Below are 13 point defects in crystals that contain aluminium. For each, the table gives change in volume per atom, distance to the site's neighbours and maximum gap near the Fermi level as calculated with LDA in CP2K 2026.2.

| crystal | crystal structure | defect | change in volume (%) | mean distance to neighbours (Å) | max. gap near the Fermi level (eV) |
|---|---|---|---|---|---|
| AlGaInAs3 | Pmm2 | 12.5% Zn | -0.3 | 2.42 | 0.452 |
| Al2TeSe | P3m1 | Sb-doped, cell of 32 atoms | -1.4 | 2.61 | 0.572 |
| Ga3AlAs4 | Pmm2 | Si-doped, cell of 32 atoms | 0.3 | 2.39 | 0.746 |
| Al8Se7S | Pm | Sb-doped, cell of 32 atoms | 0.8 | 2.60 | 0.750 |
| Al5GaSb6 | Cm | 5.56% Te | 0.4 | 2.73 | 0.927 |
| Al6SbAs4P | C222 | 12.5% Te | 1.8 | 2.68 | 1.005 |
| AlAgTe2 | I-42d | Hg-doped, cell of 32 atoms | 1.0 | 2.78 | 1.045 |
| Al2AsP | Pm | Te-doped, cell of 48 atoms | 0.6 | 2.64 | 1.212 |
| AlP | zinc blende | 3.7% Br | 0.6 | 2.70 | 1.469 |
| Al2B3N5 | Cm | 6.67% C | 0.6 | 1.54 | 2.046 |
| AlBN2 | C222 | 12.5% Si, +3% biaxial strain in the (110) plane | 1.8 | 1.76 | 2.457 |
| AlGaO3 | Cm | 16.7% Sn | 4.0 | 2.12 | 2.555 |
| AlN | wurtzite | 25% O | 3.3 | 1.97 | 2.598 |

There is a tendency here. Crystals with a larger change in volume per atom usually have a larger maximum gap near the Fermi level. Compare Al6SbAs4P with 12.5% Te with Al2B3N5 with 6.67% C. Al6SbAs4P with 12.5% Te has the larger change in volume per atom (1.8 % against 0.6 %), but its maximum gap near the Fermi level is smaller (1.005 eV against 2.046 eV). For change in volume per atom, the top value is 4.0 %, for AlGaO3 with 16.7% Sn. The bottom value is -1.4 %, for Sb-doped Al2TeSe.